Point defects in crystals that contain fluorine: calculated distance to the site's neighbours and gap between filled and empty levels

This table gathers calculated values of distance to the site's neighbours and gap between filled and empty levels for 12 point defects in crystals that contain fluorine. The calculations used PBEsol and were run in Quantum ESPRESSO.

| crystal | crystal structure | defect | mean distance to neighbours (Å) | gap between filled and empty levels (eV) |
|---|---|---|---|---|
| K9Te3H2F | P-3m1 | Cl-doped, cell of 30 atoms | 3.5873 | 0.587 |
| BaBrF | P4/nmm | Cl-doped, cell of 24 atoms | 3.3506 | 4.750 |
| TlGeF3 | – | Pb-doped, sheet, cell of 20 atoms | 2.9762 | 0.621 |
| SrMnSbF | P4/nmm | Zn-doped, cell of 32 atoms | 2.8526 | 0.305 |
| Ba2HF3 | R3m | O-doped, cell of 24 atoms | 2.6479 | 0.000 |
| Na4LiF5 | R-3m | Hg-doped, cell of 30 atoms | 2.5042 | 0.000 |
| MnF2 | P4_2/mnm | Se-doped, cell of 24 atoms | 2.3690 | 0.000 |
| Rb2SiF6 | Fm-3m | Cl-doped, cell of 36 atoms | 2.2550 | 6.120 |
| InF3 | R-3c | Pb-doped, −1.5% biaxial strain in the (0001) plane, cell of 32 atoms | 2.2225 | 0.147 |
| NaAsF6 | R-3 | Li-doped, cell of 32 atoms | 2.1622 | 4.996 |
| CrF3 | R-3c | Co-doped, cell of 32 atoms | 1.8702 | 0.329 |
| NaCoF4 | Cmmm | 6.25% O | 1.6075 | 0.309 |

Across these crystals, the gap between filled and empty levels gives little guide to the distance to the site's neighbours. Zn-doped SrMnSbF and NaCoF4 with 6.25% O have nearly the same gap between filled and empty levels (0.305 eV and 0.309 eV) but clearly different distances to the site's neighbours (2.8526 Å and 1.6075 Å).